**Worked example: maximum atomic spin moment and distance to the site's neighbours of ruthenium-doped crystals**

Consider the following 6 ruthenium-doped crystals. Their maximum atomic spin moment and distance to the site's neighbours were calculated using Quantum ESPRESSO at the PBEsol level, and the results are given in the table.

| crystal | crystal structure | defect | max. spin moment of an atom (μB) | mean distance to neighbours (Å) |
|---|---|---|---|---|
| FeCo | CsCl type | Ru-doped, cell of 32 atoms | 2.779 | 2.4798 |
| FeCo2Si | Heusler | Ru-doped, cell of 32 atoms | 2.777 | 2.4901 |
| MnBe2Co | Heusler | Ru-doped, cell of 32 atoms | 2.536 | 2.3315 |
| Fe7Co | Im-3m | Ru-doped, cell of 32 atoms | 2.429 | 2.4678 |
| RhBO3 | R-3c | Ru-doped, cell of 40 atoms | 0.545 | 2.0207 |
| AlGa2In2P5 | R3m | Ru-doped, cell of 30 atoms | 0.320 | 2.2632 |

Of all the crystals listed, Ru-doped FeCo2Si has the largest distance to the site's neighbours (2.4901 Å) and Ru-doped RhBO3 the smallest (2.0207 Å). As a general tendency, where the maximum atomic spin moment is larger, the distance to the site's neighbours is larger too. Compare Ru-doped FeCo with Ru-doped FeCo2Si. The maximum atomic spin moment of Ru-doped FeCo is larger (2.779 μB against 2.777 μB), while its distance to the site's neighbours is smaller (2.4798 Å against 2.4901 Å). The 3 crystals that contain iron have a mean distance to the site's neighbours of 2.4792 Å, while the others average 2.2051 Å.